Crystals of two elements: band gap, density of states near the Fermi level and density

We calculated the band gap, density of states near the Fermi level and density of 9 crystals of two elements with PBE+D3(BJ) in the unnamed plane-wave code, and the results are listed below.

| crystal | structure | band gap (eV) | DOS within 0.2 eV of the Fermi level (states/eV per atom) | density (g/cm³) |
|---|---|---|---|---|
| Pt3Te4 | R-3m | 0.00 | 0.33 | 11.279 |
| IrS2 | P6_3/mmc | 0.00 | 0.80 | 8.121 |
| KC3 | I4/mcm | 0.00 | 2.55 | 1.093 |
| TiCl3 | R-3 | 0.00 | 0.67 | 2.841 |
| InS | rock salt | 0.00 | 0.49 | 5.493 |
| GaS | NiAs type | 0.00 | 0.28 | 4.736 |
| HfSe2 | fluorite | 0.00 | 0.29 | 8.155 |
| WSe3 | ReO3 type | 0.00 | 0.69 | 5.929 |
| BP | WC type | 0.00 | 0.29 | 3.458 |

Sorting by density leaves the density of states near the Fermi level scattered without a clear pattern.

Keep in mind that PBE+D3(BJ) usually gives band gaps smaller than those measured.